Each row of the table is one of 9 tin-doped crystals that contain nitrogen, and the columns give the distance to the site's neighbours, change in volume per atom and maximum gap near the Fermi level. These values were obtained by calculation with r2SCAN in VASP 6.6.1.

| crystal | crystal structure | defect | mean distance to neighbours (Å) | change in volume (%) | max. gap near the Fermi level (eV) |
|---|---|---|---|---|---|
| Y3InN4 | R-3m | Sn-doped, cell of 32 atoms | 2.34 | -1.059 | 0.81 |
| YSc2InN4 | I-4m2 | Sn-doped, cell of 32 atoms | 2.33 | 0.270 | 0.86 |
| AlGa3In4N8 | P3m1 | Sn-doped, cell of 48 atoms | 2.07 | 0.300 | 0.47 |
| AlGa3In2N6 | Cm | Sn-doped, cell of 24 atoms | 2.10 | 0.974 | 1.24 |
| Al6C3N2 | R-3m | Sn-doped, cell of 44 atoms | 2.12 | 1.355 | 0.31 |
| Sc2Ga2InN5 | R3m | Sn-doped, cell of 40 atoms | 2.20 | 1.478 | 2.04 |
| Si3Ge3N8 | P3 | Sn-doped, cell of 28 atoms | 2.00 | 2.518 | 3.61 |
| MgSiN2 | Pna2_1 | Sn-doped, cell of 32 atoms | 2.02 | 3.691 | 4.06 |
| Al2InN3 | Cmc2_1 | Sn-doped, cell of 24 atoms | 2.08 | 4.527 | 1.39 |

For distance to the site's neighbours, the table runs from 2.00 Å for Sn-doped Si3Ge3N8 up to 2.34 Å for Sn-doped Y3InN4. There is a tendency here, though not a strict law. A larger distance to the site's neighbours generally goes with a smaller change in volume per atom. Sn-doped Sc2Ga2InN5 and Sn-doped AlGa3In4N8 run against this tendency. Sn-doped Sc2Ga2InN5 has the larger distance to the site's neighbours of the two (2.20 Å and 2.07 Å), while its change in volume per atom is larger (1.478 % and 0.300 %). A second case worth looking at involves Sn-doped Al2InN3 and Sn-doped Si3Ge3N8. Here Sn-doped Al2InN3 has the larger distance to the site's neighbours, with 2.08 Å against 2.00 Å for Sn-doped Si3Ge3N8. Its change in volume per atom, however, is larger, at 4.527 % compared with 2.518 % for Sn-doped Si3Ge3N8. Compare Sn-doped AlGa3In4N8 and Sn-doped Al2InN3. Their distance to the site's neighbours is almost identical (2.07 Å and 2.08 Å), while their change in volume per atom differs clearly (0.300 % and 4.527 %).